## Computed distance to the site's neighbours and change in volume per atom for point defects in crystals that contain nitrogen

We calculate the distance to the site's neighbours and change in volume per atom of 13 point defects in crystals that contain nitrogen with PET-OMat-S, using UPET, and collect the values in the table below.

<table>
<tr><th>crystal</th><th>crystal structure</th><th>defect</th><th>mean distance to neighbours (Å)</th><th>change in volume (%)</th></tr>
<tr><td>Nb3RuN4</td><td>P3m1</td><td>16.7% Sn, −0.75% biaxial strain in the (0001) plane</td><td>2.935</td><td>7.883</td></tr>
<tr><td>Hf3TiN2</td><td>Cc</td><td>Bi-doped, cell of 36 atoms</td><td>2.600</td><td>1.819</td></tr>
<tr><td>Y3Sc3InN7</td><td>R3m</td><td>Ga-doped, cell of 42 atoms</td><td>2.321</td><td>−0.443</td></tr>
<tr><td>TaNbCN</td><td>P3m1</td><td>B-doped, cell of 36 atoms</td><td>2.284</td><td>0.561</td></tr>
<tr><td>ZrTi3N4</td><td>Pm-3m</td><td>Pb-doped, cell of 32 atoms</td><td>2.237</td><td>2.045</td></tr>
<tr><td>Hf2Ta3NbN6</td><td>P-6m2</td><td>Ti-doped, cell of 48 atoms</td><td>2.201</td><td>−0.429</td></tr>
<tr><td>Ti3Mo5N8</td><td>Pmm2</td><td>6.25% H</td><td>2.200</td><td>−0.170</td></tr>
<tr><td>Ti2CN</td><td>Cmmm</td><td>12.5% Sn</td><td>2.196</td><td>4.114</td></tr>
<tr><td>CdCN2</td><td>R-3m</td><td>25% Ga</td><td>2.177</td><td>−6.139</td></tr>
<tr><td>AlIn3N4</td><td>Pm</td><td>O-doped, cell of 32 atoms</td><td>2.162</td><td>0.252</td></tr>
<tr><td>Mg2InSbN4</td><td>Pmn2_1</td><td>Bi-doped, cell of 32 atoms</td><td>2.147</td><td>1.339</td></tr>
<tr><td>Ti3WCN</td><td>Imm2</td><td>20% Mo</td><td>2.085</td><td>0.045</td></tr>
<tr><td>Ge2SnN4</td><td>Imma</td><td>6.25% C</td><td>2.068</td><td>0.954</td></tr>
</table>

Of all entries, Nb3RuN4 with 16.7% Sn reaches the largest distance to the site's neighbours (2.935 Å), while Ge2SnN4 with 6.25% C shows the smallest (2.068 Å). Sorting by change in volume per atom leaves the distance to the site's neighbours without a recognizable pattern.